Below are the effective electron mass and minimum direct gap of 9 crystals that contain oxygen. They were calculated with mBJ. The program was VASP. The geometries come from an earlier relaxation with r2SCAN, a separate method. The mean atomic mass is not a result of the calculations. It follows from the formula of each crystal.

```
crystal    structure  mean atomic mass (u)  electron mass (mₑ)  minimum direct gap (eV)
BaHf2PbO6       I4mm                    80                0.51                      4.9
Cu2PbO2         C2/c                    73                0.45                      0.6
Ba2ZrHfO6      Fm-3m                    64                0.61                      4.5
ScBiO3        I4/mcm                    60                0.37                      2.1
CsCdAs3O6         R3                    51                1.03                      4.3
Zr3HfO8        P-4m2                    48                1.17                      5.1
BaHfAl2O6      I-42m                    47                1.41                      4.8
GaInO3          C2/m                    47                0.30                      3.6
Ge3PbO8         C2/m                    46                0.25                      1.9
```

Zr3HfO8 has the largest minimum direct gap in the table, at 5.1 eV. Cu2PbO2 has the smallest, at 0.6 eV. Crystals with a larger minimum direct gap mostly have a larger effective electron mass as well. Compare BaHf2PbO6 with CsCdAs3O6. The minimum direct gap is larger for BaHf2PbO6 (4.9 eV against 4.3 eV). The effective electron mass is smaller for BaHf2PbO6 (0.51 mₑ against 1.03 mₑ). This runs against the tendency. Consider the 4 crystals that contain hafnium. Their minimum direct gap has a mean of 4.8 eV. The other crystals have a mean minimum direct gap of 2.5 eV.